**Effective electron mass and band gap for a set of crystals of space group C2/m that contain oxygen**

The values in the table come from mBJ calculations in VASP 6.6.1 and give the effective electron mass and band gap of 16 crystals of space group C2/m that contain oxygen. The calculations start from crystal structures relaxed with PBEsol. The mean atomic mass in the table is not a result of the calculations but follows from the formula.

<table>
<tr><th>crystal</th><th>electron mass (mₑ)</th><th>band gap (eV)</th><th>mean atomic mass (u)</th></tr>
<tr><td>Na2CO3</td><td>3.4</td><td>7.4</td><td>17.66</td></tr>
<tr><td>Al2O3</td><td>0.4</td><td>6.5</td><td>20.39</td></tr>
<tr><td>NaLiMgGeO4</td><td>0.5</td><td>5.4</td><td>23.86</td></tr>
<tr><td>Ti3SiO8</td><td>1.1</td><td>2.5</td><td>24.97</td></tr>
<tr><td>Si3SnO8</td><td>0.4</td><td>5.0</td><td>27.58</td></tr>
<tr><td>MgGeO3</td><td>0.5</td><td>4.8</td><td>28.99</td></tr>
<tr><td>ScInSi2O7</td><td>0.7</td><td>5.8</td><td>29.81</td></tr>
<tr><td>V2Zn2O7</td><td>2.0</td><td>2.7</td><td>31.33</td></tr>
<tr><td>TiGe3O8</td><td>1.7</td><td>3.2</td><td>32.81</td></tr>
<tr><td>AlGaAg2O4</td><td>0.4</td><td>1.7</td><td>47.06</td></tr>
<tr><td>Zr3Hf2O10</td><td>1.3</td><td>4.7</td><td>52.71</td></tr>
<tr><td>Sr2HfSnO6</td><td>0.5</td><td>5.6</td><td>56.84</td></tr>
<tr><td>LiAg7O4</td><td>0.9</td><td>0.9</td><td>68.84</td></tr>
<tr><td>SnPb2O6</td><td>0.2</td><td>0.9</td><td>69.90</td></tr>
<tr><td>KTlO</td><td>0.5</td><td>2.1</td><td>86.49</td></tr>
<tr><td>LiAu7O4</td><td>1.2</td><td>0.8</td><td>120.81</td></tr>
</table>

- Na2CO3 has the largest band gap in the table, 7.4 eV, and LiAu7O4 has the smallest, 0.8 eV.
- The table shows a general tendency for the mean atomic mass to decrease as the band gap increases, although not in every case.
- Compared with Ti3SiO8, Sr2HfSnO6 has a larger band gap, 5.6 eV against 2.5 eV, but a mean atomic mass that is higher, 56.84 u against 24.97 u.